**A table of volume per atom, Debye temperature, entropy at 298 K and isotopically pure lattice thermal conductivity at 300 K for crystals of space group P-43m that contain nitrogen**

For 6 crystals of space group P-43m that contain nitrogen, the volume per atom, Debye temperature, entropy at 298 K and isotopically pure lattice thermal conductivity at 300 K were calculated with PBEsol, using VASP 6.6.1. The results are gathered in the table below.

```
crystal  volume per atom (Å³)  elastic Debye temperature (K)  entropy at 298 K (J/(K·mol of atoms))  lattice thermal conductivity at 300 K, single isotopes (W/(m K))
AlB3N4                   6.96                           1444                                      6                                                             149.2
B4AsN3                   7.68                           1227                                      8                                                              56.5
Al3BN4                   9.23                           1041                                      9                                                             106.4
InB3N4                   7.99                            886                                     10                                                              16.6
B4As3N                  11.42                            782                                     13                                                             109.4
Ga4AsN3                 13.82                            482                                     22                                                              29.9
```

The volume per atom of Ga4AsN3, 13.82 Å³, is the largest in the table, while that of AlB3N4, 6.96 Å³, is the smallest. The volume per atom and the Debye temperature tend to move in opposite directions: where the volume per atom is larger, the Debye temperature is mostly lower. An exception is Al3BN4. Its volume per atom (9.23 Å³) is larger than that of InB3N4 (7.99 Å³), while its Debye temperature (1041 K) is higher than that of InB3N4 (886 K). On average, the volume per atom is 10.97 Å³ for the 3 crystals that contain arsenic and 8.06 Å³ for the rest.